Calculated density, mean nearest-neighbour distance and formation energy across crystals that contain gallium

For 6 crystals that contain gallium, the table gives the density, mean nearest-neighbour distance and formation energy that UPET yields at the PET-OMat-S level. Unlike the other columns, the mean atomic mass depends only on the formula.

```
crystal           density (g/cm³)  mean nearest-neighbour distance (Å)  formation energy (eV/atom)  mean atomic mass (u)
Al2GaN3 (Cm)                4.170                                 1.91                       −1.15                 27.62
Al2GaBN4 (Aem2)             4.127                                 1.74                       −1.00                 23.82
Ga4SbAs3 (P3m1)             5.116                                 2.52                       −0.25                 78.18
GaPt7 (Fm-3m)              19.230                                 2.80                       −0.22                179.41
GaCuSi (P-43m)              5.533                                 2.47                        0.10                 53.78
Al2GaBBi4 (P3m1)            6.601                                 2.65                        0.37                121.30
```

A higher formation energy tends to go with a higher density in this set. One exception involves Al2GaBN4 and Al2GaN3. The formation energy of Al2GaBN4 is higher (−1.00 eV/atom against −1.15 eV/atom), but its density is lower (4.127 g/cm³ against 4.170 g/cm³). The table places Al2GaBBi4 at the top in formation energy, with 0.37 eV/atom, and Al2GaN3 at the bottom, with −1.15 eV/atom.